Table contents: electron affinity, surface energy, minimum direct gap and ionisation energy of 10 films that contain selenium, from PBEsol calculations performed with VASP.

| crystal | crystal structure | film | electron affinity (eV) | surface energy (J/m²) | minimum direct gap (eV) | ionisation energy (eV) |
|---|---|---|---|---|---|---|
| Mg3Se2S(10-10) | P-3m1 | 13.1 Å | 3.7 | 1.1 | 0.71 | 4.367 |
| NaLiY2Se4(010) | C2/m | 10.1 Å | 3.3 | 0.8 | 1.37 | 4.668 |
| Sr5TeSe4(100) | I4/m | 19.9 Å | 2.6 | 0.5 | 1.92 | 4.429 |
| BaSe(001) | rock salt | 16.4 Å | 2.5 | 0.3 | 1.72 | 4.263 |
| Zn5TeSe2S2(11-20) | R3m | 4.0 Å | 3.1 | 0.3 | 2.65 | 5.766 |
| Hg5TeSe4(100) | I-4m2 | 6.6 Å | 4.6 | 0.2 | 0.54 | 5.103 |
| Li2Ga2Se3S(010) | Cm | 7.9 Å | 4.3 | 0.2 | 1.37 | 5.642 |
| TlAgSe2(11-20) | R3m | 4.3 Å | 4.6 | 0.2 | 0.96 | 5.572 |
| BiSbSe3(010) | Cc | 11.2 Å | 4.1 | 0.2 | 0.92 | 4.941 |
| GaAgTeSe(11-20) | P3m1 | 5.8 Å | 4.4 | 0.0 | 1.24 | 5.338 |

Crystals with a higher surface energy tend to have a smaller electron affinity. For Mg3Se2S(10-10) and BaSe(001) the trend does not hold: Mg3Se2S(10-10) has the higher surface energy (1.1 J/m², 0.3 J/m² for BaSe(001)), and its electron affinity of 3.7 eV is larger than the 2.5 eV of BaSe(001). The surface energy ranges from 0.0 J/m² for GaAgTeSe(11-20) to 1.1 J/m² for Mg3Se2S(10-10).